The following table contains calculated density and mean nearest-neighbour distance for 10 crystals that contain gallium. The calculations were done with PET-OMAD-S+D3(BJ) in UPET 0.3.1. Unlike the other columns, the mean atomic mass was not calculated but obtained from the formula.

```
crystal,structure,density (g/cm³),mean nearest-neighbour distance (Å),mean atomic mass (u)
YAl4GaN6,Cm,4.223,1.91,29
GaAlN2,Pmn2_1,4.823,1.89,31
AlGa3O6,Cm,5.478,1.85,33
AlGa5P6,Cm,3.960,2.33,47
Ga2InN3,Cm,6.574,1.96,49
GaInP2,P3m1,4.630,2.40,62
AlGaIn4P6,P3m1,4.462,2.43,62
Ga3InAs4,P3m1,5.551,2.45,78
Ga2InSbAs2,Imm2,5.705,2.51,88
AlGaInSb3,Imm2,5.394,2.66,96
```

The mean nearest-neighbour distance and the mean atomic mass mostly rise together in this table: a larger mean nearest-neighbour distance usually goes with a higher mean atomic mass. This does not hold for YAl4GaN6 and AlGa3O6. Although the mean nearest-neighbour distance of YAl4GaN6 is larger (1.91 Å compared with 1.85 Å), its mean atomic mass of 29 u is lower than the 33 u of AlGa3O6. The smallest mean nearest-neighbour distance in this set is that of AlGa3O6 (1.85 Å), and the largest is that of AlGaInSb3 (2.66 Å).